# Data for crystals of space group Pmm2 that contain palladium: lattice parameter a, net spin moment per atom and density

Below are 11 crystals of space group Pmm2 that contain palladium with their lattice parameter a, net spin moment per atom and density. All values are calculated, with PBE in Quantum ESPRESSO.

```
crystal,a (Å),net moment per atom (μB),density (g/cm³)
MnCoCuPd,2.691,1.5,8.958
MnCoNiPd,2.683,1.6,9.028
FeNiCuPd,3.765,1.0,9.289
Fe3CoNi5Pd3,3.661,1.3,9.380
FeCoNiPd,3.689,1.4,9.413
CoNiPd2,2.683,0.8,10.285
Mn2Ni6Pd3Pt,3.686,1.1,10.435
Co2Ni6Pd3Pt,3.664,0.8,10.864
MnCoPdPt,2.769,1.6,12.213
FeNiPdPt,3.763,1.1,12.644
Ni2PdPt,2.727,0.6,13.034
```

The lattice parameter a and the density do not appear to be related in any clear way here. The 4 crystals that contain iron have a mean lattice parameter a of 3.720 Å, the others one of 2.986 Å.